# Shear modulus, bulk modulus, elastic constant C11 and magnetocrystalline anisotropy energy computed for a set of crystals that contain iron

Listed below are 10 crystals that contain iron with their shear modulus, bulk modulus, elastic constant C11 and magnetocrystalline anisotropy energy, all calculated with PBEsol using VASP.

| crystal | structure | shear modulus (GPa) | bulk modulus (GPa) | C11 (GPa) | magnetic anisotropy, positive for an easy axis (meV/atom) |
|---|---|---|---|---|---|
| FePt | P4/mmm | 110 | 234 | 446 | 1.4686 |
| FeCo2Ni | P4/mmm | 87 | 213 | 373 | 0.0160 |
| FePd3 | P4/mmm | 78 | 198 | 340 | 0.0094 |
| MnFe | CsCl type | 112 | 258 | 337 | 0.0001 |
| FeCo | CsCl type | 99 | 215 | 290 | 0.0000 |
| NbFe3 | Cu3Au type | 89 | 234 | 295 | 0.0000 |
| TaFe3 | Cu3Au type | 87 | 246 | 303 | 0.0000 |
| Fe2CoGe | F-43m | 87 | 226 | 285 | 0.0000 |
| FeNi3 | Cu3Au type | 107 | 222 | 313 | -0.0051 |
| FeNiPd2 | P4/mmm | 87 | 203 | 284 | -0.0386 |

The magnetocrystalline anisotropy energy ranges from -0.0386 meV/atom for FeNiPd2 to 1.4686 meV/atom for FePt. The magnetocrystalline anisotropy energy and the elastic constant C11 tend to rise together across the table. FeCo has a higher magnetocrystalline anisotropy energy than FeNi3, 0.0000 meV/atom against -0.0051 meV/atom. Its elastic constant C11 is nevertheless lower, 290 GPa against 313 GPa.